### Films with (110) faces: ionisation energy and minimum direct gap

The ionisation energy and minimum direct gap of 8 films with (110) faces follow. They were calculated with SIESTA 5.4.2, using LDA.

\begin{tabular}{lrrrr}
\hline
crystal & crystal structure & film & ionisation energy (eV) & minimum direct gap (eV) \\
\hline
HgSe(110) & zinc blende & 4.3 Å & 5.462 & 1.504 \\
SrPbTe2(110) & – & 9 Å, Pb at the surface & 5.286 & 0.979 \\
SiC(110) & zinc blende & 7.7 Å, H-capped & 5.284 & 2.144 \\
InCuTe2(110) & I-42d & 4.4 Å & 4.971 & 1.133 \\
Si(110) & diamond & 7.7 Å, H-capped & 4.866 & 1.116 \\
Pb2SeS(110) & P4/mmm & 11.9 Å & 4.523 & 0.965 \\
NaH(110) & rock salt & 8.5 Å & 3.950 & 3.392 \\
Rb2Ag5Br7(110) & – & 14 Å, Rb at the surface & 1.946 & 1.313 \\
\hline
\end{tabular}

The minimum direct gap is largest for NaH(110), 3.392 eV, and smallest for Pb2SeS(110), 0.965 eV. No consistent relation between the ionisation energy and the minimum direct gap appears in this set. A close ionisation energy does not imply a close minimum direct gap. For SrPbTe2(110) the values are 5.286 eV and 0.979 eV. For SiC(110) they are 5.284 eV and 2.144 eV.